**Calculated volume per atom, net spin moment per atom and density of crystals that contain sulfur**

We calculate the volume per atom, net spin moment per atom and density of 8 crystals that contain sulfur with PBE, using GPAW, and collect the results in the table below.

```
crystal	volume per atom (Å³)	net moment per atom (μB)	density (g/cm³)
ScInFeS4 (Imma)	21.206	0.6	3.847
KFe2S6 (Fd-3m)	20.911	0.5	3.028
TiCrFe2S4 (P2/m)	14.579	1.0	4.838
Sc3InFe2S8 (R-3m)	20.935	0.6	3.501
MnZnSeS (P3m1)	22.946	1.2	4.186
CrAuS2 (R3m)	18.317	0.8	7.096
CrAgS2 (R3m)	18.444	0.8	5.041
LiCrSeS (R3m)	17.275	0.8	4.085
```

You can see a tendency for the density to be higher where the net spin moment per atom is larger. Compare MnZnSeS and CrAuS2: the net spin moment per atom is 1.2 μB for MnZnSeS and 0.8 μB for CrAuS2, while the density is 4.186 g/cm³ and 7.096 g/cm³. So MnZnSeS has the larger net spin moment per atom but a lower density. The mean net spin moment per atom is 0.7 μB for the 4 crystals that contain iron and 0.9 μB for the rest.